Table of formation energy, band gap and volume per atom for crystals that contain sulfur

Calculations with PBEsol in ABINIT give the formation energy, band gap and volume per atom for each of the 11 crystals that contain sulfur in the table.

| crystal | structure | formation energy (eV/atom) | band gap (eV) | volume per atom (Å³) |
|---|---|---|---|---|
| AlGa3S6 | R3 | -0.715 | 1.081 | 17.739 |
| Zn2CdSe2S | I-4m2 | -0.657 | 1.019 | 23.012 |
| ZrHf2TiS8 | P-42m | -1.330 | 0.608 | 19.323 |
| CdS | wurtzite | -0.638 | 1.072 | 24.745 |
| Li8S3O | Pm-3m | -1.415 | 2.906 | 13.174 |
| MgPbSeS | Pmm2 | -0.750 | 0.539 | 30.038 |
| CdSO4 | Cmcm | -1.442 | 3.247 | 12.133 |
| TiSn3S8 | R-3m | -0.610 | 0.435 | 22.284 |
| SnPb2SeS2 | P-3m1 | -0.513 | 0.000 | 25.894 |
| FeRuS4 | P2/m | -0.667 | 0.731 | 14.039 |
| Al2CdS4 | I-4 | -0.976 | 2.809 | 22.151 |

- Crystals with a higher formation energy tend to have a smaller band gap, though not without exception.
- An exception can be seen in CdS and MgPbSeS. With a formation energy of -0.638 eV/atom against -0.750 eV/atom, CdS has the higher formation energy, and still its band gap is larger: 1.072 eV against 0.539 eV for MgPbSeS.
- The tendency is broken once more by AlGa3S6 and ZrHf2TiS8. For AlGa3S6 we find a formation energy of -0.715 eV/atom, and for ZrHf2TiS8 one of -1.330 eV/atom, so AlGa3S6 has the higher formation energy. Its band gap, however, is 1.081 eV and therefore larger than the 0.608 eV found for ZrHf2TiS8.
- The largest band gap belongs to CdSO4, at 3.247 eV. The smallest band gap belongs to SnPb2SeS2, at 0.000 eV.